**Density and volume per atom of crystals that contain cadmium**

For 11 crystals that contain cadmium I ran SevenNet-0 calculations in SevenNet to get the density and volume per atom. The values are in the table. The mean atomic mass is fixed by the formula, so it is not part of the calculated results.

```
crystal              density (g/cm³)  volume per atom (Å³)  mean atomic mass (u)
CdSnO3 (R32)                   6.854                 13.52                  55.8
Mn3CdTe4 (P-3m1)               6.603                 24.76                  98.5
In2Cd3SiO8 (Cm)                6.334                 13.54                  51.6
Cd2CuGeO4 (Cm)                 6.178                 14.28                  53.1
HfCdB2O6 (R-3)                 6.068                 11.18                  40.9
CaCdCo4O8 (F-43m)              5.583                 10.97                  36.9
Cd3HgSe2S2 (P3m1)              5.566                 28.34                  95.0
Nb2CdSe6 (P4_2/mnm)            5.443                 26.17                  85.8
Cd4Te3Se (Cm)                  5.443                 34.76                 113.9
Zn3CdSe4 (Pm)                  5.153                 25.15                  78.1
MgCdS2 (P-4m2)                 3.392                 24.58                  50.2
```

Cd4Te3Se has the largest volume per atom in the table (34.76 Å³), and CaCdCo4O8 has the smallest volume per atom (10.97 Å³). The volume per atom and the mean atomic mass tend to rise together in this table, although a few rows break the pattern. Compare MgCdS2 and CdSnO3. The volume per atom of MgCdS2 is larger (24.58 Å³ against 13.52 Å³), and still its mean atomic mass is lower (50.2 u against 55.8 u). Nb2CdSe6 and Mn3CdTe4 likewise do not fit. I get a larger volume per atom for Nb2CdSe6 (26.17 Å³) than for Mn3CdTe4 (24.76 Å³), and still the mean atomic mass of Nb2CdSe6 (85.8 u) is lower than that of Mn3CdTe4 (98.5 u). Mn3CdTe4 and MgCdS2 have nearly the same volume per atom (24.76 Å³ and 24.58 Å³), but clearly different mean atomic masses (98.5 u and 50.2 u).